This table collects calculated change in volume per atom and gap between filled and empty levels for 15 selenium-doped crystals that contain sulfur. All values come from PBE calculations carried out in VASP.

| crystal | crystal structure | defect | change in volume (%) | gap between filled and empty levels (eV) |
|---|---|---|---|---|
| Co3Sn2S2 | R-3m | Se-doped, cell of 28 atoms | 0.855 | 0.000 |
| Cu3AsS4 | Pmn2_1 | Se-doped, cell of 32 atoms | 1.158 | 0.000 |
| AgBiS | Pnma | Se-doped, cell of 24 atoms | 1.083 | 0.000 |
| ZnHgS2 | P3m1 | Se-doped, cell of 36 atoms | 0.799 | 0.096 |
| PbS | rock salt | Se-doped, cell of 32 atoms | 0.699 | 0.477 |
| CdS | NiAs type | Se-doped, cell of 36 atoms | 0.749 | 0.478 |
| Zn2Cd2HgS5 | R3m | Se-doped, cell of 30 atoms | 0.939 | 0.643 |
| In2CdS4 | spinel | Se-doped, cell of 28 atoms | 0.950 | 0.861 |
| Cu3AuSO | R3m | Se-doped, cell of 24 atoms | 2.121 | 1.095 |
| ZnCd3S4 | P-43m | Se-doped, cell of 32 atoms | 0.878 | 1.150 |
| MgCd3S4 | P-43m | Se-doped, cell of 32 atoms | 0.872 | 1.510 |
| MgCdS2 | R3m | Se-doped, cell of 28 atoms | 1.012 | 1.766 |
| Ba2SnS4 | P2_1/c | Se-doped, cell of 28 atoms | 0.671 | 1.896 |
| ZnS | R3m | Se-doped, cell of 32 atoms | 1.096 | 1.940 |
| ZrSO | P2_13 | Se-doped, cell of 24 atoms | 0.862 | 2.354 |

No consistent connection between the change in volume per atom and the gap between filled and empty levels can be seen among these crystals. The changes in volume per atom of Se-doped Co3Sn2S2 and Se-doped MgCd3S4, 0.855 % and 0.872 %, are nearly equal, whereas their gaps between filled and empty levels, 0.000 eV and 1.510 eV, are distinctly apart.